**Volume per atom and density of crystals of space group P6/mmm: calculated values**

Calculations with r2SCAN in VASP were made for 18 crystals of space group P6/mmm, and the volume per atom and density obtained from them are listed below. The mean atomic mass was derived from the formula of each crystal rather than from the calculations.

```
crystal   volume per atom (Å³)  density (g/cm³)  mean atomic mass (u)
LuOs3B2                   13.2             16.1                 127.9
NbAu2                     17.2             15.6                 162.3
TlPb2                     31.1             11.0                 206.3
LuRh3B2                   12.9             10.8                  84.2
Ag2Pb                     21.8             10.8                 141.0
LaPd5                     18.5             10.1                 111.8
LuCo6Ge6                  13.1              9.4                  74.2
Cd2Bi                     26.4              9.1                 144.6
MgBi2                     29.9              8.2                 147.4
AgSn2                     24.2              7.9                 115.1
LaFe5                     15.9              7.3                  69.7
MgMn6Sn6                  19.3              7.1                  82.0
In                        27.0              7.1                 114.8
Na2Tl                     27.0              5.1                  83.5
Ti                        17.1              4.7                  47.9
NaAlGa3                   19.0              4.5                  51.8
YSc3B8                    10.6              4.0                  25.9
ScBe5                     10.4              2.4                  15.0
```

The highest density in the table was that of LuOs3B2, 16.1 g/cm³, and the lowest was that of ScBe5, 2.4 g/cm³. In most cases, a crystal with a higher density than another also had a higher mean atomic mass. One exception was LuCo6Ge6: its density was higher than that of In (9.4 g/cm³ against 7.1 g/cm³), yet its mean atomic mass, 74.2 u, was lower than the 114.8 u of In. In turned out less dense than LuCo6Ge6 despite its heavier atoms, because they took up more room. The volumes per atom were 27.0 Å³ and 13.1 Å³, and since density is mass over volume per atom, this accounted for the result. A similar density did not mean a similar mean atomic mass. The crystals TlPb2 and LuRh3B2 had a density of 11.0 g/cm³ and 10.8 g/cm³, but a mean atomic mass of 206.3 u and 84.2 u. Splitting the table into the 3 crystals that contain lutetium and the rest gave mean values of the density of 12.1 g/cm³ and 7.7 g/cm³, respectively.